## Computed effective hole mass, effective electron mass and transverse speed of sound across crystals that contain carbon

Here are 8 crystals that contain carbon with their effective hole mass, effective electron mass and transverse speed of sound, all calculated with HSE06 in the unnamed plane-wave code.

\begin{tabular}{lrrrr}
\hline
crystal & structure & hole mass (mₑ) & electron mass (mₑ) & transverse speed of sound (km/s) \\
\hline
Be2C & antifluorite & 0.29 & 0.28 & 9.97 \\
MgBe7C4 & P-43m & 0.33 & 0.28 & 7.81 \\
Mg2C & antifluorite & 0.37 & 0.26 & 5.91 \\
YAlCO & P6\_3mc & 0.60 & 0.47 & 4.95 \\
YGaCO & P6\_3mc & 0.46 & 0.58 & 4.21 \\
YScCO & P6\_3mc & 1.10 & 0.76 & 4.03 \\
YInCO & P6\_3mc & 0.52 & 0.30 & 3.54 \\
MgSn3C4N8 & R-3m & 0.53 & 0.55 & 2.61 \\
\hline
\end{tabular}

- The transverse speed of sound ranges from 2.61 km/s for MgSn3C4N8 up to 9.97 km/s for Be2C.
- Crystals with a larger effective hole mass mostly have a lower transverse speed of sound, though not without exception.
- YAlCO and YInCO go against this: YAlCO has the larger effective hole mass (0.60 mₑ against 0.52 mₑ), yet its transverse speed of sound is higher, 4.95 km/s against 3.54 km/s.
- With one element going down a group (YAlCO 4.95 km/s, YGaCO 4.21 km/s, YInCO 3.54 km/s), the transverse speed of sound falls step by step.
- The mean transverse speed of sound is 4.18 km/s among the crystals that contain oxygen (there are 4) and 6.58 km/s among the others.